This table covers 8 films that contain nitrogen. For each of them it gives the ionisation energy and surface energy. The values come from PBEsol calculations run in GPAW.

```
crystal           crystal structure    film  ionisation energy (eV)  surface energy (J/m²)
AlIn2Sb2N(11-20)               P3m1   6.2 Å                   4.790                    0.3
YScIn2N4(010)                    Cm   6.6 Å                   4.132                    2.0
Ge2SiN4(010)                 P2_1/m   7.6 Å                   5.939                    2.4
Sc2AlN3(001)                 I4/mmm   6.5 Å                   3.035                    1.1
Y2AlInN4(11-20)                P3m1   9.0 Å                   3.777                    1.0
ScAlN2(010)                      Cm   5.1 Å                   4.264                    1.8
In5P3N2(100)                   Imm2   5.8 Å                   5.061                    0.8
MgGeN2(100)                  Pna2_1  13.7 Å                   4.909                    1.8
```

Sorted by surface energy, the table starts with AlIn2Sb2N(11-20) at 0.3 J/m². It ends with Ge2SiN4(010) at 2.4 J/m². The surface energy and the ionisation energy show no clear relation in this table. Taken together, the 4 crystals that contain indium average 1.0 J/m² in surface energy. The remaining crystals average 1.8 J/m².